Calculated values (PET-MAD-S 1.6, UPET 0.3.1) of the lattice parameter a and bulk modulus are listed for 10 crystals of space group P-4m2 that contain cadmium.

| crystal | a (Å) | bulk modulus (GPa) |
|---|---|---|
| Cd2PbP2 | 3.851 | 60.68 |
| Ca2CdSe2F2 | 3.909 | 59.06 |
| ZnCdSe2 | 4.143 | 54.02 |
| Al3Ga3Cd2 | 4.157 | 67.26 |
| CsYCdN2 | 4.219 | 40.94 |
| MgCdSe2 | 4.273 | 47.89 |
| Cd4TeSeS2 | 4.322 | 50.38 |
| CdPbAs2 | 4.399 | 50.13 |
| Cd6Te5S | 4.556 | 40.59 |
| HgCdTe2 | 4.659 | 38.08 |

Of all entries, Al3Ga3Cd2 has the highest bulk modulus and HgCdTe2 the lowest: 67.26 GPa and 38.08 GPa. Bulk modulus and lattice parameter a mostly run opposite: a higher bulk modulus usually means a smaller lattice parameter a. Al3Ga3Cd2 and Ca2CdSe2F2 go against this. Al3Ga3Cd2 has the higher bulk modulus (67.26 GPa against 59.06 GPa), yet its lattice parameter a is larger: 4.157 Å against 3.909 Å. Of the crystals, 3 contain tellurium. Their mean bulk modulus is 43.02 GPa, against 54.28 GPa for the others.